**The longitudinal speed of sound and Young's modulus of crystals that contain phosphorus**

Here I collect 13 crystals that contain phosphorus and give their longitudinal speed of sound and Young's modulus, each calculated with PBE using the unnamed plane-wave code.

```
crystal     structure  longitudinal speed of sound (km/s)  Young's modulus (GPa)
Al2PN           P-4m2                                8.61                  159.9
Al5As2P3          R3m                                6.86                  110.6
InBPN            P3m1                                6.67                  184.0
Ca2Be4As3P         Cm                                6.26                  122.1
Ta3NbP4            C2                                6.04                  302.6
Ga2PN            P3m1                                6.03                  138.3
GaInP2             Cm                                5.24                   98.8
Ga2In2AsP3       Cmm2                                4.96                   92.9
In2PN           P-4m2                                4.86                   93.6
Ga2SbP         Pmc2_1                                4.67                   90.5
Sn4AsP3         Pm-3m                                4.51                   94.2
K2NaAlAsP        Ima2                                4.23                   37.4
InPS4             I-4                                3.26                   26.6
```

The Young's modulus ranges from 26.6 GPa for InPS4 to 302.6 GPa for Ta3NbP4. Crystals with a higher longitudinal speed of sound mostly have a higher Young's modulus as well. Al5As2P3 and Ta3NbP4 go against this: with 6.86 km/s against 6.04 km/s, Al5As2P3 has the higher longitudinal speed of sound, while its Young's modulus (110.6 GPa) is lower than that of Ta3NbP4 (302.6 GPa). Comparing Ga2In2AsP3 with Sn4AsP3 gives another exception. With 4.96 km/s against 4.51 km/s, the longitudinal speed of sound of Ga2In2AsP3 is higher, whereas its Young's modulus is lower: 92.9 GPa against 94.2 GPa. In longitudinal speed of sound, Ta3NbP4 and Ga2PN are nearly twins (6.04 km/s and 6.03 km/s). In Young's modulus they are not, with 302.6 GPa for Ta3NbP4 and 138.3 GPa for Ga2PN.

Keep in mind that some of these crystals exist only on paper, and that these calculations do not show whether all of them can be made.